### Crystals with the rock-salt structure: band gaps

The band gaps tabulated here were calculated for 7 crystals with the rock-salt structure. The calculations used B3PW91 and were run in PySCF 2.15.1. Structural relaxation was carried out separately, with PBEsol, before the present calculations were run. Unlike the other columns, the mean atomic mass is taken from the formula rather than from the calculations.

| crystal | band gap (eV) | mean atomic mass (u) |
|---|---|---|
| KI | 5.388 | 83 |
| PbS | 1.247 | 120 |
| PbSe | 1.114 | 143 |
| BaTe | 2.436 | 132 |
| BaSe | 3.230 | 108 |
| SrSe | 3.795 | 83 |
| PbTe | 1.554 | 167 |

The band gap ranges from 1.114 eV for PbSe up to 5.388 eV for KI. Crystals with a higher mean atomic mass tend, on the whole, to have a smaller band gap. BaTe and PbS illustrate an exception: the mean atomic mass of BaTe (132 u) is higher than that of PbS (120 u), but the band gap of BaTe (2.436 eV) is larger than that of PbS (1.247 eV). Descending one group of the periodic table, as in the series PbS 1.247 eV, PbSe 1.114 eV, PbTe 1.554 eV, the band gap changes direction along the way. If the table is divided according to whether the crystals contain lead, the 3 that do have a mean band gap of 1.305 eV and the rest 3.712 eV.